# Crystals of two elements with their computed density and mean nearest-neighbour distance

Listed are 14 crystals of two elements together with their density and mean nearest-neighbour distance. The numbers come from calculations with CHGNet 0.3.0, run in the chgnet package. No calculation is behind the mean atomic mass. It is fixed by the composition given in the formula.

```
crystal            density (g/cm³)  mean nearest-neighbour distance (Å)  mean atomic mass (u)
RuW7 (Im-3m)                18.024                               2.7485                 173.5
Ir3Ru4 (P3m1)               16.384                               2.6721                 140.1
NiPt (R-3m)                 15.616                               2.6303                 126.9
NiRu3 (Pmm2)                11.315                               2.6212                  90.5
TaSi (rock salt)            10.636                               2.5364                 104.5
PdC (rock salt)              8.991                               2.2197                  59.2
FeGe (P6/mmm)                7.402                               2.4554                  64.2
SrCd (CsCl type)             4.904                               3.5303                 100.0
Mn2S3 (R-3c)                 4.657                               2.2829                  41.2
Si3N4 (Fd-3m)                3.954                               1.8162                  20.0
TiC (zinc blende)            3.816                               2.0377                  29.9
GeO2 (P4_12_12)              3.814                               1.7645                  34.9
Si7Sn (I-42m)                2.949                               2.4080                  39.4
MgSi2 (R-3m)                 2.285                               2.5452                  26.8
```

Crystals with a higher mean atomic mass tend to have a higher density as well, though the trend has exceptions. Compare Si7Sn with Si3N4. The mean atomic mass is 39.4 u for Si7Sn and 20.0 u for Si3N4, so Si7Sn has the higher mean atomic mass. Even so, its density is lower: 2.949 g/cm³ against 3.954 g/cm³. For Si7Sn against Si3N4, the heavier atoms are outweighed by the larger volume per atom: 22.197 Å³ for Si7Sn and 8.417 Å³ for Si3N4. Since density is mean atomic mass divided by volume per atom, Si7Sn is the less dense crystal. The density spans a range from 2.285 g/cm³ for MgSi2 up to 18.024 g/cm³ for RuW7, which mark the lowest and highest values in the set.